Crystals of space group R-3m that contain sulfur: calculated volume per atom, density and band gap

The table gives the volume per atom, density and band gap calculated for 10 crystals of space group R-3m that contain sulfur. The calculations were performed with VASP at the optB88-vdW level. The mean atomic mass in the table is not a result of the calculations but follows directly from the chemical formula.

| crystal | volume per atom (Å³) | mean atomic mass (u) | density (g/cm³) | band gap (eV) |
|---|---|---|---|---|
| NaLuS2 | 21.594 | 66 | 5.04 | 2.266 |
| BS | 13.787 | 21 | 2.58 | 2.069 |
| AlSiS | 21.704 | 29 | 2.22 | 1.071 |
| Pb2TeS | 30.791 | 144 | 7.74 | 0.656 |
| Bi2S3 | 26.535 | 103 | 6.43 | 0.624 |
| Pb2SeS | 28.192 | 131 | 7.74 | 0.443 |
| Cd2SeS | 22.106 | 84 | 6.31 | 0.000 |
| Ni3Pb2S2 | 18.207 | 94 | 8.53 | 0.000 |
| Rh3Pb2S2 | 19.373 | 112 | 9.64 | 0.000 |
| Co3Pb2S2 | 16.937 | 94 | 9.18 | 0.000 |

A tendency for the band gap to be smaller in crystals whose density is higher can be seen in the table. Contrary to this tendency, Pb2TeS has a higher density than Cd2SeS (7.74 g/cm³ against 6.31 g/cm³), while its band gap is larger (0.656 eV against 0.000 eV).